Below are 19 crystals that contain silicon with their formation energy and volume per atom. The values come from LDA calculations in the unnamed code.

```
crystal        structure  formation energy (eV/atom)  volume per atom (Å³)
Si12Sn3C           I-4m2                      0.2593                  20.5
Si4Ge3C            P-43m                      0.1985                  17.5
SiGe9Sn2              Cm                      0.0335                  23.7
NiPt2RuSi2          R-3m                     -0.0935                  14.3
ZrSiGe2Te8          C2/m                     -0.1003                  28.1
Ir7Si2Ge2           P3m1                     -0.1261                  14.7
NiSiAs      half-Heusler                     -0.1955                  14.5
Pd2Ru2SiGe         P-6m2                     -0.2133                  13.4
FeNiPt2Si2          R-3m                     -0.2632                  14.1
MgSiAs2            I-42d                     -0.3074                  22.7
NiPdPt2Si2          R-3m                     -0.3920                  14.5
Pt7Si2Ge2           P3m1                     -0.4455                  15.7
Ni2SiGe               Cm                     -0.4874                  12.1
CoPdIr2Si8          Cmmm                     -0.5204                  14.4
ZrTi2VSi4           Pmmm                     -0.5257                  14.2
NiPtSi2           Pmn2_1                     -0.6560                  13.2
HfSi5N8              I-4                     -1.3156                  10.3
WSiGe2O8            Cmm2                     -2.2267                   9.4
HfSiGe2O8           Cmm2                     -2.6307                   9.5
```

The extremes of volume per atom are ZrSiGe2Te8 with 28.1 Å³ and WSiGe2O8 with 9.4 Å³. On the whole, the volume per atom is larger where the formation energy is higher. The tendency does not hold for NiPt2RuSi2 and MgSiAs2. Although NiPt2RuSi2 has the higher formation energy of the two (-0.0935 eV/atom, -0.3074 eV/atom), its volume per atom of 14.3 Å³ is smaller than the 22.7 Å³ of MgSiAs2.